Calculations were carried out with the unnamed plane-wave code at the HSE06 level for 12 chromium-doped crystals. The substitution energy, distance to the site's neighbours, change in volume per atom and maximum atomic spin moment obtained are listed below.

```
crystal,crystal structure,defect,substitution energy (eV),mean distance to neighbours (Å),change in volume (%),max. spin moment of an atom (μB)
Hf3N4,I-43d,"Cr-doped, cell of 28 atoms",4.73,2.286,-0.6,2.14
VO2,Pnma,"Cr-doped, cell of 24 atoms",1.23,1.967,-0.5,2.56
MnGa2Se4,I-4,"Cr-doped, cell of 35 atoms",0.89,2.545,0.3,4.56
TiN,rock salt,"Cr-doped, cell of 32 atoms",2.38,2.081,-0.2,2.49
AuSn,NiAs type,"Cr-doped, cell of 32 atoms",0.41,2.847,-0.4,4.00
Rh2WO6,P4_2/mnm,"Cr-doped, cell of 36 atoms",2.77,1.936,-1.6,2.12
Ta2O5,Cmmm,"Cr-doped, cell of 28 atoms",5.75,1.873,-1.6,1.00
ZrSiO4,I4_1/amd,"Cr-doped, cell of 48 atoms",3.77,1.733,1.0,1.60
CaF2,fluorite,"Cr-doped, cell of 24 atoms",4.48,2.318,-0.9,3.46
BiFeO3,R3c,"Cr-doped, cell of 40 atoms",-1.48,2.103,-3.0,4.07
InGaZnO4,R3m,"Cr-doped, cell of 28 atoms",-1.43,2.045,-2.4,2.69
MnPd,CsCl type,"Cr-doped, cell of 32 atoms",0.75,2.750,0.0,4.53
```

A larger distance to the site's neighbours is, in most cases, accompanied by a larger maximum atomic spin moment. Not every pair fits. For Cr-doped Hf3N4 the distance to the site's neighbours is 2.286 Å and the maximum atomic spin moment is 2.14 μB. For Cr-doped InGaZnO4 they are 2.045 Å and 2.69 μB. The maximum atomic spin moment of Cr-doped Hf3N4 is smaller, although its distance to the site's neighbours is larger.

A further exception is observed for Cr-doped AuSn and Cr-doped MnGa2Se4: the distance to the site's neighbours of Cr-doped AuSn is larger (2.847 Å against 2.545 Å), but its maximum atomic spin moment is smaller than that of Cr-doped MnGa2Se4 (4.00 μB against 4.56 μB). Although Cr-doped TiN and Cr-doped BiFeO3 have almost equal distances to the site's neighbours (2.081 Å and 2.103 Å), a clear difference in the maximum atomic spin moment is found, with 2.49 μB against 4.07 μB.

Only neutral defects are treated here, and the pure elements serve as the reservoir for exchanged atoms in the energies.